Computed values of mean nearest-neighbour distance and surface energy: films that contain zinc

The table lists mean nearest-neighbour distance and surface energy for 16 films that contain zinc, calculated with PET-OMat-S+D3(BJ) in UPET.

| crystal | crystal structure | film | mean nearest-neighbour distance (Å) | surface energy (J/m²) |
|---|---|---|---|---|
| Zn5Te2SeS2(010) | Imm2 | 6.2 Å | 2.419 | 0.5 |
| ZnSe(11-20) | wurtzite | 6.1 Å | 2.412 | 0.5 |
| HgZnTe2(11-20) | R3m | 4.4 Å | 2.644 | 0.3 |
| SrZnO2(001) | Pnma | 11.3 Å | 2.069 | 1.2 |
| ZnO(10-10) | wurtzite | 11.2 Å | 1.937 | 1.2 |
| Mg5ZnO6(100) | C2/m | 13.6 Å | 2.067 | 2.6 |
| ZnCdSe2(11-20) | R3m | 4.2 Å | 2.451 | 0.4 |
| ZnCd2Hg3Te3S3(010) | Cm | 6.5 Å | 2.530 | 0.4 |
| MgZn2Cd2Te5(11-20) | R3m | 4.5 Å | 2.663 | 0.4 |
| ZnS(10-10) | wurtzite | 10.0 Å | 2.280 | 0.6 |
| ZnCdTe2(11-20) | P3m1 | 4.5 Å | 2.664 | 0.3 |
| Zn4CdSe5(100) | I-4m2 | 8.1 Å | 2.439 | 0.5 |
| ZnSnSb2(110) | I-42d | 4.5 Å | 2.694 | 0.6 |
| Zn3CdSe2S2(11-20) | P3m1 | 8.0 Å | 2.371 | 0.5 |
| Zn2HgTe3(11-20) | P3m1 | 6.6 Å | 2.645 | 0.4 |
| ZnCd3Te2Se2(11-20) | P3m1 | 6.7 Å | 2.618 | 0.3 |

Of all entries, ZnSnSb2(110) has the largest mean nearest-neighbour distance, 2.694 Å, and ZnO(10-10) the smallest mean nearest-neighbour distance, 1.937 Å. Where the surface energy is higher, the mean nearest-neighbour distance is mostly smaller. The tendency does not hold in every case. Compare ZnSnSb2(110) and ZnCdSe2(11-20): the former has the higher surface energy (0.6 J/m² against 0.4 J/m²), but its mean nearest-neighbour distance is larger (2.694 Å against 2.451 Å).